The table below lists the maximum atomic spin moment and maximum gap near the Fermi level of 6 gallium vacancies in crystals that contain nitrogen, all calculated with HSE06@PBE in GPAW. Before these calculations, the crystal structures had been relaxed with PBEsol.

| crystal | crystal structure | defect | max. spin moment of an atom (μB) | max. gap near the Fermi level (eV) |
|---|---|---|---|---|
| GaAl3N4 | P-42m | Ga vacancy, −3% biaxial strain in the (001) plane, cell of 31 atoms | 0.22 | 2.4 |
| GaAlN2 | P-4m2 | Ga vacancy, cell of 31 atoms | 0.22 | 2.1 |
| AlGa2N3 | I-4m2 | Ga vacancy, cell of 29 atoms | 0.23 | 1.9 |
| AlGa5N6 | P31m | Ga vacancy (site 1 of 2), cell of 35 atoms | 0.24 | 1.7 |
| GaN | wurtzite | Ga vacancy, cell of 35 atoms | 0.23 | 1.4 |
| Al2Ga2InN5 | Cm | Ga vacancy (site 2 of 2), cell of 29 atoms | 0.25 | 1.1 |

Looking at maximum gap near the Fermi level and maximum atomic spin moment side by side, most crystals with a larger maximum gap near the Fermi level show a smaller maximum atomic spin moment. The trend does not hold for the Ga vacancy in AlGa5N6 and the Ga vacancy in GaN. The Ga vacancy in AlGa5N6 has a larger maximum gap near the Fermi level than the Ga vacancy in GaN (1.7 eV and 1.4 eV). Its maximum atomic spin moment of 0.24 μB is still larger than the 0.23 μB of the Ga vacancy in GaN.